Maximum atomic spin moment and formation energy of crystals that contain manganese

The table lists maximum atomic spin moment and formation energy for 14 crystals that contain manganese, calculated with r2SCAN in GPAW.

| crystal | structure | max. spin moment of an atom (μB) | formation energy (eV/atom) |
|---|---|---|---|
| MnPtSb | P4_2/mmc | 4.16 | −0.429 |
| Mn3Pb | P4mm | 3.84 | 0.141 |
| MnFe2NiPt2 | P4/mmm | 3.89 | −0.298 |
| MnPd2Sn | Heusler | 4.08 | −0.522 |
| MnZnC2O6 | R-3 | 4.48 | −1.656 |
| Mn2CdO4 | I4_1/a | 3.69 | −1.832 |
| MnAlCo2 | Pm-3m | 3.05 | −0.324 |
| MnRu | Imma | 3.53 | −0.001 |
| Mn2GaAgSe4 | I-42m | 4.33 | −0.714 |
| MnSiO3 | R-3 | 4.39 | −2.428 |
| MnIn2F4 | I4/mmm | 4.50 | −2.145 |
| Mn4AsC2Cl | P-6m2 | 3.22 | −0.176 |
| Mn2AlCo | F-43m | 3.54 | −0.235 |
| MnWB4 | P2_1/m | 2.79 | −0.253 |

As a rule, the entries with larger maximum atomic spin moments show lower formation energies. The trend breaks for Mn3Pb and MnAlCo2. Although the maximum atomic spin moment of Mn3Pb is larger, at 3.84 μB against 3.05 μB, its formation energy of 0.141 eV/atom is higher than the −0.324 eV/atom of MnAlCo2. Of all entries, Mn3Pb reaches the highest formation energy (0.141 eV/atom), while MnSiO3 has the lowest (−2.428 eV/atom).

Not all of these crystals need be possible to make. Calculations like these cannot tell, and some of the crystals exist only on paper.